Calculated effective electron mass and band gap of crystals that contain nitrogen

This table covers 6 crystals that contain nitrogen. The columns give effective electron mass and band gap, calculated with TPSS in Quantum ESPRESSO 7.5. The crystal structures were relaxed beforehand with PBEsol, a different method.

| crystal | structure | electron mass (mₑ) | band gap (eV) |
|---|---|---|---|
| SrMg2N2 | P4mm | 0.24 | 1.30 |
| Zr3Si3N8 | R3 | 1.08 | 2.59 |
| ScAl3N4 | P3m1 | 0.97 | 3.14 |
| Y3Si6N11 | P4bm | 1.97 | 3.16 |
| Li2CN2 | I4/mmm | 0.77 | 4.23 |
| Al5BN6 | R3 | 0.35 | 4.50 |

The effective electron mass is largest for Y3Si6N11 (1.97 mₑ) and smallest for SrMg2N2 (0.24 mₑ). Here the band gap says little about the effective electron mass. No clear trend is seen. The band gap is almost equal for ScAl3N4 (3.14 eV) and Y3Si6N11 (3.16 eV). The effective electron mass is not: 0.97 mₑ for ScAl3N4, 1.97 mₑ for Y3Si6N11.